### Tabulated maximum gap near the Fermi level and maximum atomic spin moment for point defects in crystals that contain oxygen

Each of the 10 point defects in crystals that contain oxygen in the table has been treated with WC in SIESTA, and the maximum gap near the Fermi level and maximum atomic spin moment given there are the results of these calculations. The crystal structures had been relaxed beforehand with r2SCAN.

| crystal | crystal structure | defect | max. gap near the Fermi level (eV) | max. spin moment of an atom (μB) |
|---|---|---|---|---|
| YTaO4 | C2/c | Sr-doped, cell of 24 atoms | 4.05 | 0.11 |
| La2O3 | Ia-3 | La vacancy (site 2 of 2), cell of 39 atoms | 3.70 | 0.19 |
| Sr2SnO4 | Cmce | Bi-doped, cell of 28 atoms | 1.96 | 0.19 |
| Ca2Nb2O7 | Fd-3m | Na-doped, cell of 44 atoms | 1.93 | 0.36 |
| ScTaO4 | P2_1 | 12.5% N | 1.82 | 0.67 |
| HfTi2VO8 | Pm | O vacancy (site 4 of 8), cell of 23 atoms | 1.15 | 1.62 |
| Mg2Zn3O5 | Cm | 16.7% Au | 0.92 | 0.32 |
| Cd2GeSn2O8 | C2/m | Cr-doped, cell of 26 atoms | 0.68 | 1.91 |
| CaFe2Si4O12 | C2 | N-doped, cell of 38 atoms | 0.54 | 4.04 |
| SrBi2O6 | P-31m | Bi vacancy, cell of 26 atoms | 0.40 | 0.53 |

No crystal in the table exceeds Sr-doped YTaO4 in maximum gap near the Fermi level (4.05 eV), and none falls below the Bi vacancy in SrBi2O6 (0.40 eV). Broadly speaking, maximum atomic spin moment and maximum gap near the Fermi level move in opposite directions: the crystals whose maximum atomic spin moment is larger mostly show a smaller maximum gap near the Fermi level. A comparison of ScTaO4 with 12.5% N with Mg2Zn3O5 with 16.7% Au runs the other way. With 0.67 μB against 0.32 μB, the maximum atomic spin moment of ScTaO4 with 12.5% N is larger, while its maximum gap near the Fermi level, 1.82 eV against 0.92 eV, is larger.